Calculations with PBE in Quantum ESPRESSO gave the maximum atomic spin moment and mean nearest-neighbour distance for 16 crystals of space group P4/mmm, which are tabulated below. Unlike the other columns, the mean atomic mass was derived from the formula rather than calculated.

| crystal | max. spin moment of an atom (μB) | mean nearest-neighbour distance (Å) | mean atomic mass (u) |
|---|---|---|---|
| Co2PdPt | 2.01 | 2.658 | 104.84 |
| Co6PbSb | 1.17 | 2.621 | 85.32 |
| BaCo2Bi2O | 1.41 | 2.525 | 114.86 |
| Mn6SiGe | 1.86 | 2.525 | 53.79 |
| MnAlNi6 | 3.22 | 2.518 | 54.26 |
| NbCo2Ni | 1.40 | 2.507 | 67.37 |
| CoCu3 | 1.57 | 2.494 | 62.39 |
| MnFe2CoNi8 | 3.08 | 2.494 | 57.93 |
| Ba2MnHgO4 | 2.37 | 2.306 | 74.27 |
| La2TiBiO6 | 0.18 | 2.200 | 63.07 |
| NbRuPb2O6 | 0.67 | 2.147 | 70.44 |
| SrFeCO2 | 2.03 | 2.084 | 37.49 |
| BaCaMn2O6 | 2.44 | 2.083 | 38.33 |
| La3TiAl2O9 | 0.38 | 2.073 | 44.17 |
| GaFeNi2N | 1.85 | 2.050 | 51.39 |
| ZnFeO2 | 2.69 | 2.027 | 38.31 |

In general, a higher mean atomic mass went together with a larger mean nearest-neighbour distance, although not in every case. The tendency did not hold for NbRuPb2O6 compared with Mn6SiGe: with a higher mean atomic mass (70.44 u against 53.79 u), NbRuPb2O6 had a smaller mean nearest-neighbour distance, 2.147 Å against 2.525 Å. Among these crystals, the mean nearest-neighbour distance was largest for Co2PdPt, with 2.658 Å, and smallest for ZnFeO2, with 2.027 Å.